## Band gap and elastic constant C12 of crystals that contain selenium

The table collects r2SCAN results from VASP 6.6.1 for the band gap and elastic constant C12 of 8 crystals that contain selenium.

| crystal | band gap (eV) | C12 (GPa) |
|---|---|---|
| Hg2SeS (P3m1) | 0.0 | 46.7 |
| GaHgSbSe (R3m) | 0.0 | 31.2 |
| ZrSe2 (fluorite) | 0.0 | 46.5 |
| Sn3TeSeS (P3m1) | 0.3 | 24.3 |
| Ge3TeSeS (P3m1) | 0.6 | 29.7 |
| Pb3TeSeS (P3m1) | 0.8 | 26.6 |
| Cd3Se2S (I-4m2) | 1.1 | 34.3 |
| Cd6Se5S (R3) | 1.2 | 45.6 |

Knowing the elastic constant C12 of a crystal here says little about its band gap. The mean elastic constant C12 is 26.9 GPa among the 3 crystals that contain tellurium and 40.9 GPa among the others. The highest elastic constant C12 belongs to Hg2SeS, with 46.7 GPa. At the other end, the elastic constant C12 of Sn3TeSeS is lowest, with 24.3 GPa. Along Ge3TeSeS 29.7 GPa, Sn3TeSeS 24.3 GPa, Pb3TeSeS 26.6 GPa, one element descends its group, while the elastic constant C12 follows no consistent direction.